Computed Debye temperature and mean nearest-neighbour distance for crystals that contain aluminium

Calculations with PBE, run in VASP, provide the Debye temperature and mean nearest-neighbour distance of the 8 crystals that contain aluminium below.

| crystal | structure | elastic Debye temperature (K) | mean nearest-neighbour distance (Å) |
|---|---|---|---|
| K2NaAlAs2 | Ibam | 248.1 | 2.894 |
| AlSnAsSe | P4/mmm | 301.8 | 2.831 |
| AlGa2P3 | P3m1 | 455.8 | 2.382 |
| BeAl2Ni3 | P-3m1 | 470.1 | 2.400 |
| GaAlP2 | P-4m2 | 472.6 | 2.382 |
| AlBP2 | P-4m2 | 707.2 | 2.126 |
| AlGaO3 | R32 | 732.4 | 1.914 |
| NbAlO4 | Cmmm | 739.4 | 1.959 |

NbAlO4 shows the highest Debye temperature in the table, at 739.4 K, while K2NaAlAs2 shows the lowest Debye temperature, at 248.1 K. In most pairs of crystals, the one with the larger mean nearest-neighbour distance has the lower Debye temperature. One exception involves BeAl2Ni3 and AlGa2P3. The mean nearest-neighbour distance of BeAl2Ni3 (2.400 Å) exceeds that of AlGa2P3 (2.382 Å), while its Debye temperature (470.1 K) is higher than that of AlGa2P3 (455.8 K).